Computed density and bulk modulus for crystals that contain gold

Here are the calculated density and bulk modulus of 19 crystals that contain gold. Method: PET-MAD-S 1.6, run in UPET.

\begin{tabular}{lrrr}
\hline
crystal & structure & density (g/cm³) & bulk modulus (GPa) \\
\hline
Au3Pt & Cu3Au type & 19.03 & 137.4 \\
RbLi2Au3 & P-3m1 & 8.21 & 29.8 \\
La2InAu2Ge & P3m1 & 9.44 & 72.6 \\
CdAu4 & R-3m & 16.41 & 108.9 \\
Li3Au & Fm-3m & 5.90 & 37.2 \\
Cu3Au5Sn8 & P2/m & 10.35 & 81.4 \\
ScAuSe2 & P3m1 & 6.36 & 29.4 \\
Ag3Au & P4/mmm & 12.32 & 93.0 \\
La3Au4Sn4 & Immm & 10.08 & 71.6 \\
AlGa2Au3Te6 & Cm & 6.85 & 49.3 \\
TlAuPd2 & Pm-3m & 14.52 & 121.3 \\
AuPtSn8 & C222 & 8.97 & 54.1 \\
ZrTa2Au & Ama2 & 14.46 & 145.9 \\
MgAuSb & half-Heusler & 8.36 & 70.6 \\
LiCuAu & Imma & 9.31 & 78.2 \\
Ti6AuIr & Pm-3 & 8.69 & 135.7 \\
Li2Ag3Au3 & P-3m1 & 11.64 & 84.2 \\
Cu9Au2Pt & P-3m1 & 12.47 & 137.6 \\
Cu3Au2PdSn6 & R3 & 9.54 & 84.9 \\
\hline
\end{tabular}

Across the table, the density ranges from 5.90 g/cm³ for Li3Au to 19.03 g/cm³ for Au3Pt. In most cases, the crystal with the higher bulk modulus also has the higher density. Compare Ti6AuIr and Cu3Au5Sn8. Ti6AuIr has a higher bulk modulus (135.7 GPa, against 81.4 GPa for Cu3Au5Sn8), but a lower density (8.69 g/cm³, against 10.35 g/cm³). The bulk modulus of Au3Pt is 137.4 GPa, close to the 137.6 GPa of Cu9Au2Pt. Yet the density is 19.03 g/cm³ for Au3Pt and 12.47 g/cm³ for Cu9Au2Pt.

Not all of these crystals may be possible to make. Some are known only from calculations.